## Calculated density of states near the Fermi level, volume per atom, longitudinal speed of sound and density: crystals that contain tungsten

This table gives calculated values of the density of states near the Fermi level, volume per atom, longitudinal speed of sound and density for 12 crystals that contain tungsten. All values come from PBE calculations run in VASP.

```
crystal	DOS within 0.2 eV of the Fermi level (states/eV per atom)	volume per atom (Å³)	longitudinal speed of sound (km/s)	density (g/cm³)
TaW2 (I4/mmm)	0.41	16.74	4.8	18.137
HfW (Cmmm)	1.20	18.41	4.0	16.338
TaW2CN2 (Amm2)	0.33	10.62	6.6	15.342
TaWMo2 (Heusler)	0.45	16.39	5.4	14.103
TaNb2AlW4 (P4/mmm)	0.87	16.78	4.8	13.967
CrW (Cmmm)	0.70	14.09	5.7	13.900
ZrW (Cmmm)	1.25	18.63	4.4	12.261
HfWMo2N4 (P2/m)	0.45	10.54	7.0	12.012
Nb2WMo2 (I4/mmm)	0.54	16.67	5.6	11.189
WMoSb2 (P-6m2)	0.51	20.03	4.7	10.848
TiAl6W (P4/mmm)	0.35	15.43	6.9	5.294
Tl2WCl6 (Fm-3m)	1.21	28.20	2.0	5.268
```

- In most cases, the crystals whose volume per atom is larger are those whose longitudinal speed of sound is lower.
- One exception is WMoSb2, whose volume per atom of 20.03 Å³ is larger than the 18.41 Å³ of HfW, whilst its longitudinal speed of sound, 4.7 km/s, is higher than 4.0 km/s.
- Of all crystals in the table, HfWMo2N4 has the highest longitudinal speed of sound (7.0 km/s), and Tl2WCl6 has the lowest longitudinal speed of sound (2.0 km/s).